All values in the table come from PET-MAD-S 1.6 calculations in UPET, and they cover the Young's modulus, Poisson's ratio and volume per atom of 17 crystals of three elements.

| crystal | structure | Young's modulus (GPa) | Poisson's ratio | volume per atom (Å³) |
|---|---|---|---|---|
| K4ZnAs2 | R-3m | 23.4 | 0.277 | 36.22 |
| GaIn4Sb5 | Imm2 | 57.5 | 0.280 | 33.71 |
| La2YCd3 | P-3m1 | 46.4 | 0.351 | 28.70 |
| ZnCdSe2 | Pmc2_1 | 55.8 | 0.327 | 25.64 |
| TaW2Mo | Pmmm | 252.7 | 0.293 | 16.33 |
| Li2Al3Ag3 | Pmmn | 72.9 | 0.320 | 15.98 |
| SrCaO2 | P4/nmm | 159.7 | 0.215 | 15.63 |
| B3SbAs2 | Imm2 | 247.1 | 0.166 | 15.07 |
| LuScF6 | P2/m | 112.8 | 0.303 | 12.84 |
| BaTiO3 | cubic perovskite | 280.3 | 0.224 | 12.74 |
| ZrZnN2 | P3m1 | 234.1 | 0.301 | 12.24 |
| Zr5NbN6 | C2/m | 293.6 | 0.274 | 11.96 |
| Zr4W3N7 | C2/m | 151.7 | 0.377 | 11.49 |
| Ta3W3C5 | Cm | 386.9 | 0.294 | 11.30 |
| HfTiN2 | C2 | 345.1 | 0.253 | 10.67 |
| TiGeO4 | Cmmm | 334.5 | 0.255 | 9.88 |
| InB2N3 | Cmc2_1 | 461.3 | 0.257 | 8.16 |

In terms of Young's modulus, the range runs from 23.4 GPa for K4ZnAs2 up to 461.3 GPa for InB2N3. Crystals with a higher Young's modulus mostly have a smaller volume per atom, though not in every case. Compare TaW2Mo with LuScF6. The Young's modulus of TaW2Mo is higher (252.7 GPa against 112.8 GPa), and still its volume per atom of 16.33 Å³ is larger than that of LuScF6, which is 12.84 Å³. On average, the Young's modulus is 320.0 GPa for the 3 crystals that contain titanium and 182.6 GPa for the others.